Films with (11-20) faces, calculated electron affinity and surface energy

Below are the electron affinity and surface energy of 10 films with (11-20) faces, as calculated using r2SCAN in VASP 6.6.1.

```
crystal           crystal structure    film  electron affinity (eV)  surface energy (J/m²)
Zn2TeSe(11-20)                 P3m1   4.2 Å                    2.84                    0.2
NaBiS2(11-20)                  R-3m   4.1 Å                    2.42                    0.3
In4CdSb4S(11-20)                R3m   9.1 Å                    3.76                    0.4
KSrCO3F(11-20)                P-6m2   7.8 Å                    1.46                    0.5
MgCdS2(11-20)                   R3m   8.1 Å                    3.64                    0.6
Al3GaP2N2(11-20)               P3m1   7.0 Å                    3.70                    0.6
SrGe2(11-20)              CdI2 type   4.1 Å                    3.59                    0.7
Al3GaInP5(11-20)                R3m   7.8 Å                    4.12                    0.9
AlP(11-20)                 wurtzite  11.6 Å                    3.79                    0.9
V2SiS2N2(11-20)               P-6m2   6.0 Å                    5.55                    1.5
```

The data suggest that the electron affinity is generally larger for crystals with a higher surface energy. SrGe2(11-20) and In4CdSb4S(11-20) are an exception: the surface energy of SrGe2(11-20) is higher (0.7 J/m² against 0.4 J/m²), but its electron affinity of 3.59 eV is smaller than that of In4CdSb4S(11-20) (3.76 eV). KSrCO3F(11-20) and Zn2TeSe(11-20) are a further exception: KSrCO3F(11-20) has the higher surface energy (0.5 J/m² against 0.2 J/m²), yet its electron affinity, at 1.46 eV, is smaller than that of Zn2TeSe(11-20) at 2.84 eV.